Calculations with SevenNet-l3i5 in SevenNet provided the formation energy and density of the 9 crystals that contain selenium in the table.

\begin{tabular}{lrr}
\hline
crystal & formation energy (eV/atom) & density (g/cm³) \\
\hline
In2Pt10SeC (Pmmm) & 0.0125 & 16.65 \\
CuSe (zinc blende) & -0.1424 & 5.73 \\
Hg5Te2Se2S (R3m) & -0.1597 & 7.39 \\
TlBiSeO (P4/mmm) & -0.2235 & 8.93 \\
Zn4PbTe2Se3 (R3m) & -0.5367 & 5.61 \\
Zn2SeS (Pmn2\_1) & -0.7495 & 4.57 \\
Mg2Zn5SeS6 (R3m) & -0.9474 & 3.57 \\
ZrHf2TiSe8 (P-42m) & -1.0312 & 6.58 \\
MgSe (rock salt) & -1.2148 & 4.10 \\
\hline
\end{tabular}

The highest density in the table is found for In2Pt10SeC, with 16.65 g/cm³. The lowest density is that of Mg2Zn5SeS6, with 3.57 g/cm³. A higher formation energy is mostly accompanied by a higher density in this table. Compared with TlBiSeO, CuSe has a higher formation energy (-0.1424 eV/atom against -0.2235 eV/atom) and nevertheless a lower density (5.73 g/cm³ against 8.93 g/cm³). The 3 crystals that contain zinc have a mean density of 4.58 g/cm³, compared with 8.23 g/cm³ for the others.